Below are the lattice parameter a, estimated Vickers hardness and elastic constant C33 of 14 crystals of space group P3m1 that contain arsenic. None of these numbers comes from experiment. They were all calculated in SevenNet at the SevenNet-0 level.

```
crystal      a (Å)  estimated Vickers hardness (GPa)  C33 (GPa)
GaIn2As3      4.28                                 3       75.8
In4As3P       4.32                                 3       72.1
Al2In4Sb5As   4.52                                 2       69.2
AlGaBAs3      3.80                                 5      159.9
AlGa2SbAs2    4.15                                 3       93.3
Al3Sb2As      4.28                                 3       93.1
B6Sb5As       3.68                                 7      200.0
Al3AsP2       3.94                                 5      147.8
GaIn2As2P     4.22                                 3       86.0
Al4As3P       4.00                                 5      132.3
Al4SbAs2P     4.07                                 4      124.9
In3SbAsN      4.12                                 2       90.6
Al3AsN2       3.21                                 6      293.8
Al6Sb5As      4.34                                 3       84.5
```

Now compare lattice parameter a and elastic constant C33. Crystals with a larger lattice parameter a mostly have a lower elastic constant C33. This is a tendency, not a strict rule. The trend does not hold for every pair. Compare Al3Sb2As with GaIn2As2P. The lattice parameter a of Al3Sb2As is 4.28 Å, that of GaIn2As2P is 4.22 Å. But the elastic constant C33 of Al3Sb2As is higher, at 93.1 GPa against 86.0 GPa. The mean lattice parameter a is 4.29 Å for the 5 crystals that contain indium. It is 3.94 Å for the others in the table.

Keep in mind that not every crystal here has been made. Some exist only on paper, and the calculations cannot tell which.